## Calculated density of states near the Fermi level and work function of films with (100) faces that contain carbon

Below are the density of states near the Fermi level and work function for 7 films with (100) faces that contain carbon. I obtained every value from r2SCAN calculations run in VASP. For the structures I used geometries previously relaxed with PBEsol.

```
crystal,crystal structure,film,DOS within 0.2 eV of the Fermi level (states/eV per atom),work function (eV)
Si4Ge2SnC3(100),I-4m2,6.9 Å,0.21,4.6
Si2GeC(100),P-4m2,8.7 Å,0.18,4.5
Ta5MoC6(100),C2/m,14.1 Å,0.31,4.1
Ti2CN(100),Pmmn,9.0 Å,0.40,3.6
Ta2NbC3(100),C2/m,20.0 Å,0.27,3.6
Nb2C(100),–,"11 Å, Nb at the surface",0.59,3.3
HfTiSiC(100),Pmn2_1,4.6 Å,0.57,3.3
```

I find the highest density of states near the Fermi level for Nb2C(100), at 0.59 states/eV per atom, and the lowest density of states near the Fermi level for Si2GeC(100), at 0.18 states/eV per atom. I see a general tendency for a higher density of states near the Fermi level to go with a smaller work function. The trend does not hold for Si4Ge2SnC3(100) and Si2GeC(100). Although the density of states near the Fermi level of Si4Ge2SnC3(100) is higher (0.21 states/eV per atom compared with 0.18 states/eV per atom), its work function of 4.6 eV is larger than the 4.5 eV of Si2GeC(100).